# Crystals of space group Cmmm that contain aluminium: formation energy, volume per atom and density

This entry covers 12 crystals of space group Cmmm that contain aluminium. Their formation energy, volume per atom and density were calculated with PET-OMat-S, using UPET. Mean atomic masses are taken from the formulas.

```
crystal,formation energy (eV/atom),volume per atom (Å³),density (g/cm³),mean atomic mass (u)
Al8Ni5Cu2Ir,-0.5768,12.56,6.848,51.8
Mn2AlB2,-0.4959,9.04,5.821,31.7
AlMo2B2,-0.4628,11.10,7.199,48.1
Ti2AlGa,-0.4429,15.98,5.000,48.1
Al8CoCuPt2,-0.4232,16.74,6.023,60.7
Ti2AlCo4Ag,-0.3018,12.93,7.485,58.3
CaMgAl8Co2,-0.2944,17.91,3.076,33.2
NbAl6W,-0.2785,15.57,5.846,54.8
CaYAl8,-0.2178,20.67,2.771,34.5
Al2AgAu,-0.0820,17.41,8.553,89.7
AlCu,-0.0498,13.76,5.463,45.3
MgAl2,0.0116,18.31,2.366,26.1
```

Where the volume per atom is larger, the formation energy is mostly higher too. Compare CaMgAl8Co2 with AlCu. The volume per atom of CaMgAl8Co2 is larger, at 17.91 Å³ versus 13.76 Å³. Its formation energy, at −0.2944 eV/atom versus −0.0498 eV/atom, is lower all the same.

Whether each of these crystals can be made is not shown by the calculations. Some are known only in theory.